The calculations cover 8 point defects in crystals that contain oxygen. They were run with r2SCAN in the unnamed code. The table collects the resulting change in volume per atom, distance to the site's neighbours and gap between filled and empty levels.

| crystal | crystal structure | defect | change in volume (%) | mean distance to neighbours (Å) | gap between filled and empty levels (eV) |
|---|---|---|---|---|---|
| Ba2SrTi3O9 | Pmm2 | 8.33% Ta | −0.01 | 1.9830 | 0.000 |
| Os3Sn15O14 | Cm | N-doped, cell of 32 atoms | 0.23 | 2.0324 | 0.000 |
| BaZrO3 | I4/mcm | Ta-doped, cell of 40 atoms | −0.93 | 2.0213 | 0.000 |
| HfO2 | P4_2/nmc | 6.25% V | 0.27 | 1.8244 | 0.796 |
| LiNbO3 | R3c | Re-doped, cell of 70 atoms | −0.32 | 2.0931 | 1.481 |
| SrZrO3 | Pnma | S-doped, cell of 40 atoms | 2.74 | 2.4239 | 3.737 |
| SrCa4O5 | C2/m | S-doped, cell of 30 atoms | 4.35 | 2.6553 | 3.791 |
| Hf2SiSnO8 | I-4m2 | Ge-doped, cell of 48 atoms | 0.77 | 1.7533 | 4.058 |

The gap between filled and empty levels and the change in volume per atom tend to go together. A larger gap between filled and empty levels mostly comes with a larger change in volume per atom. An exception appears with Re-doped LiNbO3 and N-doped Os3Sn15O14. Of the two, Re-doped LiNbO3 has the larger gap between filled and empty levels: 1.481 eV versus 0.000 eV. Its change in volume per atom, however, is smaller: −0.32 % versus 0.23 %.